## Formation energy, volume per atom and density for a set of crystals that contain selenium

For 8 crystals that contain selenium, the table gives formation energy, volume per atom and density. The values come from PET-OMat-S calculations that I run in UPET 0.3.1. Unlike the other columns, the mean atomic mass follows directly from the formula.

```
crystal,structure,mean atomic mass (u),formation energy (eV/atom),volume per atom (Å³),density (g/cm³)
KY3TeSeS3,P-6,67.62,-1.391,40.8,2.75
Cs3K9Zn2Se8,Cm,68.78,-1.066,35.6,3.20
Mg4CdSe5,I-4m2,60.45,-1.125,27.5,3.65
Ga2Se2S,Imm2,65.89,-0.607,25.4,4.31
Zn3TeSeS,Cm,72.46,-0.639,24.2,4.96
Be3Pb3Se4S2,P4mm,85.72,-0.272,23.8,5.98
CuBiSe2,R-3m,107.62,-0.172,22.6,7.92
TaVSe8,P422,86.37,-0.446,22.1,6.49
```

On the whole, the volume per atom falls as the density rises: where the density is higher, the volume per atom tends to be smaller. CuBiSe2 and TaVSe8 go against this: CuBiSe2 has the higher density (7.92 g/cm³ against 6.49 g/cm³), yet its volume per atom is larger, 22.6 Å³ against 22.1 Å³. CuBiSe2 has the larger volume per atom, yet it is denser than TaVSe8. The reason is that its atoms are heavier on average, 107.62 u against 86.37 u, and density is the mean atomic mass divided by the volume per atom. Of all the crystals here, KY3TeSeS3 comes out with the largest volume per atom (40.8 Å³), while TaVSe8 has the smallest (22.1 Å³).

Calculations of this kind cannot show that all of these crystals can be made. Some of them exist only on paper.